# Calculated maximum gap near the Fermi level and substitution energy of germanium-doped crystals

The table lists the maximum gap near the Fermi level and substitution energy of 9 germanium-doped crystals, calculated with PBEsol in Quantum ESPRESSO.

| crystal | crystal structure | defect | max. gap near the Fermi level (eV) | substitution energy (eV) |
|---|---|---|---|---|
| Al2GaInO6 | Cm | Ge-doped, cell of 30 atoms | 2.05 | 4.8 |
| AlN | wurtzite | Ge-doped, cell of 48 atoms | 3.38 | 4.7 |
| Li3BN2 | P4_2/mnm | Ge-doped, cell of 24 atoms | 0.75 | 4.2 |
| AlBN2 | P3m1 | Ge-doped, −1% biaxial strain in the (0001) plane, cell of 36 atoms | 2.49 | 3.3 |
| GaAlP2 | R3m | Ge-doped, cell of 28 atoms | 1.17 | 1.9 |
| BPS4 | I-4 | Ge-doped, cell of 30 atoms | 1.65 | 1.7 |
| Al2Ga4As3P3 | P3m1 | Ge-doped, cell of 36 atoms | 0.78 | 1.6 |
| GaIn2P3 | I-4m2 | Ge-doped, −1% biaxial strain in the (001) plane, cell of 30 atoms | 0.54 | 1.5 |
| Ga5InP6 | P3m1 | Ge-doped, cell of 36 atoms | 0.62 | 1.4 |

As a rule, though not without exception, the crystals with a larger maximum gap near the Fermi level also show a higher substitution energy. Ge-doped BPS4 and Ge-doped Li3BN2 run against this tendency. The maximum gap near the Fermi level of Ge-doped BPS4 is larger (1.65 eV against 0.75 eV), yet its substitution energy is lower (1.7 eV against 4.2 eV). A mean substitution energy of 1.6 eV is found for the 5 entries that contain phosphorus, as against 4.2 eV for the others. The defects considered are neutral. Their energies are given for exchange of atoms with the pure elements.